We computed the bulk modulus, volume per atom and density of 17 crystals that contain titanium at the PBEsol level in Quantum ESPRESSO 7.5, and the table gathers the values.

| crystal | structure | bulk modulus (GPa) | volume per atom (Å³) | density (g/cm³) |
|---|---|---|---|---|
| Ti3Sb | Pm-3n | 130 | 17.09 | 6.4 |
| TiN | NiAs type | 296 | 9.28 | 5.5 |
| TiTaAl2 | P4/mmm | 143 | 16.07 | 7.3 |
| SrTiO3 | cubic perovskite | 184 | 11.80 | 5.2 |
| Hf3Ti | Cu3Au type | 109 | 20.36 | 11.9 |
| TiO2 | fluorite | 274 | 9.10 | 4.9 |
| TiO2 | rutile | 228 | 10.34 | 4.3 |
| Hf3TiH8 | I4/mmm | 153 | 8.13 | 10.1 |
| TiVC2 | P4/mmm | 296 | 9.27 | 5.5 |
| TiNiSn | half-Heusler | 139 | 16.86 | 7.4 |
| Sr2TiPbO6 | Fm-3m | 153 | 13.31 | 6.6 |
| TiSiN2O | Cc | 108 | 14.10 | 2.8 |
| TiSiC2 | P-4m2 | 190 | 11.62 | 3.6 |
| TiNbH4 | P4/mmm | 170 | 7.33 | 5.5 |
| TiAl | NiAs type | 111 | 16.28 | 3.8 |
| TiZnIr2 | P4/mmm | 250 | 13.87 | 14.9 |
| Ti2TaSi6 | C222 | 170 | 13.96 | 5.9 |

With a nearly equal volume per atom (13.87 Å³ versus 13.96 Å³), TiZnIr2 and Ti2TaSi6 still have a markedly different bulk modulus, 250 GPa versus 170 GPa. The volume per atom and the bulk modulus largely run against each other here: a larger volume per atom usually comes with a lower bulk modulus. One exception is given by TiZnIr2 and Hf3TiH8: the volume per atom is larger for TiZnIr2 (13.87 Å³) than for Hf3TiH8 (8.13 Å³), while the bulk modulus is higher for TiZnIr2 (250 GPa) than for Hf3TiH8 (153 GPa).